## Values of maximum gap near the Fermi level and maximum atomic spin moment in point defects in crystals that contain nitrogen

We computed the maximum gap near the Fermi level and maximum atomic spin moment of 9 point defects in crystals that contain nitrogen at the PBE level in CP2K 2026.2, and the table gathers the values. All structures were taken from an earlier relaxation with PBEsol.

| crystal | crystal structure | defect | max. gap near the Fermi level (eV) | max. spin moment of an atom (μB) |
|---|---|---|---|---|
| SiGe5N8 | Pm | Ge vacancy (site 3 of 5), cell of 27 atoms | 1.444 | 1.147 |
| Ge3N4 | P31c | C-doped, cell of 28 atoms | 1.223 | 0.924 |
| Si3N4 | I-43d | 8.33% In | 3.755 | 0.129 |
| Si3Ge3N8 | P-6 | N vacancy (next to 3 Ge), cell of 27 atoms | 1.454 | 0.231 |
| Si5GeN8 | I-4 | Al-doped, cell of 28 atoms | 3.567 | 0.132 |
| Zr3N4 | I-43d | Zr vacancy, cell of 27 atoms | 1.643 | 0.551 |
| BN | Cmc2_1 | Si-doped, +1.6% biaxial strain in the (11-20) plane, cell of 32 atoms | 2.871 | 0.354 |
| Si2GeN4 | Pm | Sb-doped, cell of 28 atoms | 1.731 | 0.507 |
| AlN | wurtzite | Cd-doped, cell of 36 atoms | 3.552 | 0.193 |

- Crystals with a larger maximum atomic spin moment mostly show a smaller maximum gap near the Fermi level, although not every pair need follow this.
- Compare Sb-doped Si2GeN4 and the N vacancy in Si3Ge3N8. Sb-doped Si2GeN4 has the larger maximum atomic spin moment, 0.507 μB against 0.231 μB, yet the maximum gap near the Fermi level of Sb-doped Si2GeN4, at 1.731 eV, is larger than the 1.454 eV of the N vacancy in Si3Ge3N8.
- The maximum gap near the Fermi level is largest for Si3N4 with 8.33% In (3.755 eV) and smallest for C-doped Ge3N4 (1.223 eV).